## Calculated minimum direct gap, electron affinity and surface energy: films that contain copper

The table below collects the minimum direct gap, electron affinity and surface energy for 14 films that contain copper, computed with HSE06 in the unnamed plane-wave code.

| crystal | crystal structure | film | minimum direct gap (eV) | electron affinity (eV) | surface energy (J/m²) |
|---|---|---|---|---|---|
| CuBSe2(110) | I-42d | 5.6 Å | 1.935 | 4.1 | 0.3 |
| Cu2GeSe2S(100) | Cmc2_1 | 11.5 Å | 1.496 | 4.0 | 0.1 |
| Mg2InCuS4(100) | I-42m | 8.4 Å | 2.448 | 3.5 | 1.1 |
| AlCuO2(10-10) | P6_3/mmc | 7.4 Å | 3.762 | 2.7 | 1.0 |
| HfCu2Se3(110) | C2/m | 7.5 Å | 2.135 | 3.8 | 0.4 |
| Al2CuAgTe4(100) | I-42m | 15.2 Å | 1.334 | 4.3 | 0.7 |
| AlCu2BS4(100) | I-4 | 10.1 Å | 1.936 | 4.5 | 1.1 |
| CaCu2S2(11-20) | P-3m1 | 3.8 Å | 2.382 | 2.3 | 0.5 |
| CuScO2(11-20) | R-3m | 8.0 Å | 3.540 | 1.4 | 1.1 |
| SrCu2SiS4(100) | I-42m | 15.3 Å | 2.526 | 3.1 | 0.4 |
| Sr2ZnCu2S2O2(100) | I4/mmm | 6.0 Å | 1.608 | 2.8 | 0.8 |
| Ba2Cu2O3(100) | C2/m | 19.4 Å | 3.475 | 1.2 | 0.5 |
| Cu2SiS3(100) | Cmc2_1 | 10.8 Å | 3.072 | 3.1 | 0.2 |
| In2CuAgTe2Se2(100) | C2 | 15.2 Å | 1.471 | 4.1 | 0.5 |

On the whole, electron affinity and minimum direct gap pull in opposite directions, in the sense that crystals whose electron affinity is larger mostly have a smaller minimum direct gap. Take Mg2InCuS4(100) and Sr2ZnCu2S2O2(100), though. The electron affinity of Mg2InCuS4(100) is larger, 3.5 eV to 2.8 eV, but its minimum direct gap, at 2.448 eV, is larger than the 1.608 eV of Sr2ZnCu2S2O2(100). Here's one grouping: 4 crystals that contain oxygen, with a mean minimum direct gap of 3.096 eV, and the others, with a mean of 2.074 eV.